## Computed effective electron mass, band gap and mean nearest-neighbour distance of selected crystals of two elements

Calculations with LDA in GPAW 26.7.0 provided the effective electron mass, band gap and mean nearest-neighbour distance of the 9 crystals of two elements in the table. The mean atomic mass in the table is determined by the composition alone and is not an output of the calculations.

| crystal | structure | electron mass (mₑ) | band gap (eV) | mean nearest-neighbour distance (Å) | mean atomic mass (u) |
|---|---|---|---|---|---|
| BaCl2 | Pnma | 0.637 | 4.633 | 3.050 | 69.41 |
| HfO2 | Pca2_1 | 1.815 | 4.295 | 2.046 | 70.16 |
| BaBr2 | Pnma | 0.599 | 3.895 | 3.206 | 99.05 |
| BaI2 | Pnma | 0.518 | 2.948 | 3.427 | 130.38 |
| SrS | rock salt | 0.392 | 2.181 | 2.957 | 59.84 |
| K2Se | antifluorite | 0.304 | 2.097 | 3.219 | 52.39 |
| SiS2 | P3_221 | 0.504 | 2.071 | 2.135 | 30.74 |
| GeS2 | P3_221 | 0.496 | 1.493 | 2.228 | 45.58 |
| Cu2S | Pn-3m | 0.193 | 1.316 | 2.088 | 53.05 |

For most pairs of crystals in the table, the one with the larger effective electron mass also has the larger band gap. An exception is SiS2: its effective electron mass is larger than that of SrS (0.504 mₑ against 0.392 mₑ), yet its band gap is smaller (2.071 eV against 2.181 eV).

The largest effective electron mass in the table is found for HfO2, with 1.815 mₑ. The smallest effective electron mass is that of Cu2S, with 0.193 mₑ. Along BaCl2 0.637 mₑ, BaBr2 0.599 mₑ, BaI2 0.518 mₑ, where only one element changes, going down its group, the effective electron mass decreases monotonically.